**Computed Fermi velocity and density of states near the Fermi level of crystals that contain tungsten**

We calculated the Fermi velocity and density of states near the Fermi level of 11 crystals that contain tungsten. The method was PBE, and the program was SIESTA. The results are in the table. The crystal structures had been relaxed with PBEsol before these calculations. The mean atomic mass was not a result of the calculations. It followed from the formula.

| crystal | structure | mean Fermi velocity (×10⁵ m/s) | DOS within 0.2 eV of the Fermi level (states/eV per atom) | mean atomic mass (u) |
|---|---|---|---|---|
| TiW2 | CdI2 type | 3.779 | 1.0 | 138.52 |
| TiW3 | P4/mmm | 6.059 | 0.7 | 149.85 |
| WN | wurtzite | 4.011 | 0.7 | 98.92 |
| Al3W | I4/mmm | 3.990 | 0.7 | 66.20 |
| WMoC2 | R-3m | 6.215 | 0.6 | 75.95 |
| TiWPC | R3m | 3.918 | 0.5 | 68.67 |
| WMo | CsCl type | 6.483 | 0.5 | 139.90 |
| TaW2 | Fmmm | 7.849 | 0.4 | 182.88 |
| TaWN2 | P-6m2 | 5.780 | 0.4 | 98.20 |
| TaWC | P3m1 | 6.818 | 0.3 | 125.60 |
| AlWN2 | R-3m | 6.874 | 0.2 | 59.71 |

- Density of states near the Fermi level and Fermi velocity tended to move in opposite directions. A higher density of states near the Fermi level usually came with a lower Fermi velocity.
- Compare TiW3 with TiWPC. The density of states near the Fermi level of TiW3 was 0.7 states/eV per atom, that of TiWPC was 0.5 states/eV per atom. The Fermi velocity came to 6.059 ×10⁵ m/s and 3.918 ×10⁵ m/s. So the Fermi velocity of TiW3 was higher, against the tendency.
- Among the crystals that contain titanium, 3 in all, the density of states near the Fermi level averaged 0.7 states/eV per atom. The remaining crystals averaged 0.5 states/eV per atom.
- The density of states near the Fermi level ranged from 0.2 states/eV per atom for AlWN2 to 1.0 states/eV per atom for TiW2.